**Crystals that contain oxygen: effective hole mass, band gap, formation energy and mean nearest-neighbour distance**

The following table holds calculated values. It gives the effective hole mass, band gap, formation energy and mean nearest-neighbour distance for 11 crystals that contain oxygen. The calculations used PBE in VASP. A calculated result does not prove that a crystal can be made. Some of these crystals exist only on paper.

```
crystal    structure  hole mass (mₑ)  band gap (eV)  formation energy (eV/atom)  mean nearest-neighbour distance (Å)
CrCoO3           R3c           3.511           0.33                      -1.504                               1.9300
CaSc2SnO6        R-3           2.646           3.78                      -2.817                               2.0889
LaPO4           Cmcm           1.931           3.87                      -2.688                               1.7686
LaAlO3          R-3c           1.652           4.04                      -3.318                               2.0359
Li6PbO5         I4mm           1.629           1.61                      -1.652                               1.9720
K3Nb2SbO9     P4/mmm           1.473           0.80                      -2.206                               2.1760
CaLaAlO4        I4mm           1.401           3.05                      -3.198                               2.0665
KLaZrHfO6        I-4           1.342           3.81                      -3.247                               2.2003
BaSn2PbO6     P4/nbm           0.962           1.16                      -1.768                               2.2182
LuScO3          R-3c           0.770           3.45                      -3.400                               2.0240
Ti2SnPbO6        R32           0.496           1.12                      -2.258                               2.1091
```

In most cases, the crystal with the larger band gap has the lower formation energy. Compare LaPO4 with LuScO3. The band gap is larger for LaPO4 (3.87 eV against 3.45 eV). The formation energy is higher for LaPO4 (-2.688 eV/atom against -3.400 eV/atom). This runs against the tendency.